I calculated the elastic constant C11, elastic constant C12, volume per atom and maximum zone-centre phonon frequency without LO shift of 10 crystals that contain nitrogen with PET-OMAD-S in UPET 0.3.1, and the table below lists the results.

| crystal | structure | C11 (GPa) | C12 (GPa) | volume per atom (Å³) | max. phonon at Γ, no LO shift (cm⁻¹) |
|---|---|---|---|---|---|
| VN | WC type | 618 | 123.40 | 8.33 | 602.6 |
| Li3AgH8N4 | I-4 | 42 | 16.56 | 8.38 | 3374.9 |
| ScTiCN | R3m | 426 | 104.53 | 10.55 | 701.4 |
| Nb4CN3 | R-3m | 442 | 179.23 | 10.70 | 669.8 |
| ZrW2N3 | P3m1 | 274 | 187.21 | 12.58 | 677.9 |
| Al3PN2 | P3m1 | 223 | 86.59 | 13.24 | 716.0 |
| MgIn2GeN4 | I-4 | 191 | 118.23 | 13.52 | 667.9 |
| Sc6AlInN8 | P-42m | 186 | 123.55 | 13.82 | 671.1 |
| Al3In3PN5 | P3m1 | 160 | 105.85 | 14.03 | 763.0 |
| AlBSbN | R3m | 249 | 76.95 | 14.38 | 838.4 |

ZrW2N3 has the highest elastic constant C12 in the table, 187.21 GPa, and Li3AgH8N4 the lowest, 16.56 GPa. On the whole, the elastic constant C12 is lower where the maximum zone-centre phonon frequency without LO shift is higher. Compare ZrW2N3 with VN: the first has the higher maximum zone-centre phonon frequency without LO shift (677.9 cm⁻¹ against 602.6 cm⁻¹) and still the higher elastic constant C12 (187.21 GPa against 123.40 GPa). A similar maximum zone-centre phonon frequency without LO shift does not mean a similar elastic constant C12 here: ZrW2N3 has 677.9 cm⁻¹ and 187.21 GPa, MgIn2GeN4 has 667.9 cm⁻¹ and 118.23 GPa.